# Crystals of space group R3m that contain nitrogen: density, formation energy and lattice parameter a

This table brings together 13 crystals of space group R3m that contain nitrogen and reports their density, formation energy and lattice parameter a, which we compute with LAK in VASP 6.6.1.

| crystal | density (g/cm³) | formation energy (eV/atom) | a (Å) |
|---|---|---|---|
| NaCNO | 2.027 | -1.13 | 3.51 |
| NaSiNO | 2.045 | -0.71 | 3.65 |
| NaGeNO | 2.944 | -0.29 | 3.75 |
| AlBAsN | 4.167 | -0.63 | 3.27 |
| MgGeN2 | 4.248 | -0.53 | 3.23 |
| YSc2Al2N5 | 4.590 | -1.59 | 3.15 |
| YSc2Ga2N5 | 5.614 | -1.20 | 3.22 |
| YSc2In2N5 | 6.180 | -1.17 | 3.33 |
| ZrMoCN | 7.612 | -0.77 | 3.21 |
| ZrTaCN | 10.359 | -1.18 | 3.22 |
| TaVCN | 10.434 | -0.83 | 3.08 |
| HfTaCN | 13.734 | -1.20 | 3.20 |
| TaWCN | 14.666 | -0.34 | 3.15 |

- NaGeNO has the largest lattice parameter a in the table, 3.75 Å, and TaVCN the smallest, 3.08 Å.
- The table shows a tendency for the density to decrease as the lattice parameter a increases.
- One exception involves ZrTaCN and YSc2Al2N5. Although ZrTaCN has the larger lattice parameter a, with 3.22 Å against 3.15 Å, its density of 10.359 g/cm³ is higher than that of YSc2Al2N5, 4.590 g/cm³.
- The comparison of NaGeNO with NaCNO gives a further counterexample. Here NaGeNO has the larger lattice parameter a (3.75 Å against 3.51 Å), and its density nonetheless is higher (2.944 g/cm³ against 2.027 g/cm³).
- The lattice parameter a hardly separates ZrMoCN from HfTaCN, at 3.21 Å and 3.20 Å, while the density does, at 7.612 g/cm³ and 13.734 g/cm³.
- The 3 crystals that contain sodium have a mean lattice parameter a of 3.64 Å, the others one of 3.21 Å.
- Replacing one element by the next in its group raises the lattice parameter a each time: NaCNO 3.51 Å, NaSiNO 3.65 Å, NaGeNO 3.75 Å.